The table lists the calculated formation energy and minimum direct gap of 19 crystals that contain oxygen, obtained at the PBEsol level with GPAW 26.7.0.

```
crystal,structure,formation energy (eV/atom),minimum direct gap (eV)
BaSr2Hf3O9,P4/mmm,-3.38,3.85
ZrGeO4,C2/m,-2.53,3.76
SrCaHf2O6,Fm-3m,-3.30,3.66
Mg4ZrSnO8,P2/m,-2.65,3.55
LuTaO4,Pc,-3.24,3.53
Zr7Pb2O16,R-3,-3.15,3.50
BaSr2Zr3O9,P4/mmm,-3.35,3.48
Zr2HfSiO8,C222,-3.21,3.42
Lu2MgO4,I4/mmm,-3.05,3.30
BaZrAl2O6,Imm2,-3.00,3.24
HfSiO4,Pmn2_1,-2.96,2.91
BaSrMgTeO6,F-43m,-2.39,2.37
SrMoSnO6,P312,-2.16,2.09
TaNbP2O8,Pm,-2.02,1.83
Na2AlCoO4,C2/m,-1.96,1.11
TaNb2SbO10,P4mm,-2.25,1.04
MnGeO3,R-3,-1.57,1.04
ScBiO3,cubic perovskite,-2.11,1.01
MoTe2O9,P-3m1,-1.18,0.61
```

No crystal in the table exceeded the minimum direct gap of BaSr2Hf3O9, which came to 3.85 eV, and none fell below the 0.61 eV of MoTe2O9. Where the minimum direct gap was larger, the formation energy was usually lower. One exception was ZrGeO4 compared with Zr2HfSiO8. Its minimum direct gap was larger, at 3.76 eV versus 3.42 eV, but its formation energy, at -2.53 eV/atom, was higher than the -3.21 eV/atom of Zr2HfSiO8. A similar departure appeared when Mg4ZrSnO8 was set beside BaSr2Zr3O9. Although the minimum direct gap of Mg4ZrSnO8 was larger, at 3.55 eV to 3.48 eV, its formation energy was higher, at -2.65 eV/atom against -3.35 eV/atom. For the 6 crystals that contain zirconium, the average minimum direct gap was 3.49 eV. The remaining crystals averaged 2.18 eV.